### Computed Debye temperature, minimum optical phonon frequency and Poisson's ratio of crystals of space group Pmm2

We calculated the Debye temperature, minimum optical phonon frequency and Poisson's ratio of 16 crystals of space group Pmm2 with PET-OMat-S in UPET, and the table collects the results.

| crystal | elastic Debye temperature (K) | min. optical phonon at Γ (cm⁻¹) | Poisson's ratio |
|---|---|---|---|
| NbVN2 | 854.84 | 264 | 0.2198 |
| Fe2Ni3Pt3 | 347.95 | 81 | 0.2536 |
| Si5Sn3 | 328.27 | 48 | 0.2583 |
| MnFe2Ni5Pd4 | 395.70 | 85 | 0.2692 |
| Hf3Nb5N8 | 577.76 | 95 | 0.2745 |
| ZnSnSbP | 246.69 | 58 | 0.2764 |
| Ti3NbSi4 | 503.31 | 103 | 0.2950 |
| Mn2Co2Ni3Pd | 413.60 | 132 | 0.3040 |
| Ti2VMoSi4 | 488.96 | 125 | 0.3157 |
| ZrWMo2Si4 | 384.94 | 56 | 0.3332 |
| Al2Ni3Cu3 | 409.91 | 123 | 0.3382 |
| Mn3NiPdPt | 280.52 | 84 | 0.3389 |
| TiTaW2Si4 | 341.32 | 60 | 0.3452 |
| ZnFeNiAg | 308.66 | 88 | 0.3463 |
| ZnFeNiAu | 265.06 | 80 | 0.3690 |
| CuAuPdSn | 168.28 | 53 | 0.4206 |

Among these crystals, Si5Sn3 has the lowest minimum optical phonon frequency, 48 cm⁻¹, while that of NbVN2 is highest, 264 cm⁻¹. A higher Debye temperature tends to go with a higher minimum optical phonon frequency in this table.

ZrWMo2Si4 and Mn3NiPdPt go against this tendency: ZrWMo2Si4 has the higher Debye temperature (384.94 K against 280.52 K), yet its minimum optical phonon frequency, 56 cm⁻¹, is lower than that of Mn3NiPdPt, 84 cm⁻¹. Another exception is Fe2Ni3Pt3 compared with ZnFeNiAg. Although Fe2Ni3Pt3 has the higher Debye temperature, 347.95 K against 308.66 K for ZnFeNiAg, it has a lower minimum optical phonon frequency: 81 cm⁻¹ against 88 cm⁻¹.